Computed surface energy, band gap and mean nearest-neighbour distance of selected films with (11-20) faces

For each of 12 films with (11-20) faces, the table records the surface energy, band gap and mean nearest-neighbour distance as calculated with r2SCAN in the unnamed plane-wave code.

| crystal | crystal structure | film | surface energy (J/m²) | band gap (eV) | mean nearest-neighbour distance (Å) |
|---|---|---|---|---|---|
| Y3AlN4(11-20) | R-3m | 5.0 Å | 2.385 | 0.486 | 2.155 |
| TaNbC2(11-20) | P-6m2 | 3.7 Å | 2.285 | 0.000 | 2.053 |
| LiTiO2(11-20) | R-3m | 4.3 Å | 1.710 | 0.000 | 1.928 |
| MgO(11-20) | wurtzite | 8.3 Å | 1.554 | 3.713 | 1.929 |
| LiOsO3(11-20) | R-3c | 5.1 Å | 1.411 | 0.000 | 1.862 |
| HfP(11-20) | P6_3/mmc | 3.6 Å | 1.365 | 0.000 | 2.519 |
| HfCdO3(11-20) | R3c | 5.5 Å | 1.275 | 2.519 | 2.029 |
| Al3Ag(11-20) | P-6m2 | 4.3 Å | 0.983 | 0.000 | 2.659 |
| MgSe(11-20) | wurtzite | 8.4 Å | 0.503 | 3.542 | 2.514 |
| Mg4Se3S(11-20) | P-6m2 | 6.7 Å | 0.499 | 2.955 | 2.515 |
| HgZnTe2(11-20) | R3m | 4.4 Å | 0.163 | 1.918 | 2.626 |
| Ca2BrCl3(11-20) | P-6m2 | 7.1 Å | 0.145 | 4.825 | 2.659 |

As a rule, though not without exceptions, the crystals whose surface energy is higher have the smaller mean nearest-neighbour distance. Compared with LiOsO3(11-20), Y3AlN4(11-20) has the higher surface energy (2.385 J/m² against 1.411 J/m²) and yet the larger mean nearest-neighbour distance (2.155 Å against 1.862 Å).

A further exception is found in TaNbC2(11-20) and MgO(11-20). Although the surface energy of TaNbC2(11-20) is higher, at 2.285 J/m² compared with 1.554 J/m², its mean nearest-neighbour distance (2.053 Å) is larger than that of MgO(11-20) (1.929 Å). In this table the highest surface energy belongs to Y3AlN4(11-20) (2.385 J/m²) and the lowest to Ca2BrCl3(11-20) (0.145 J/m²).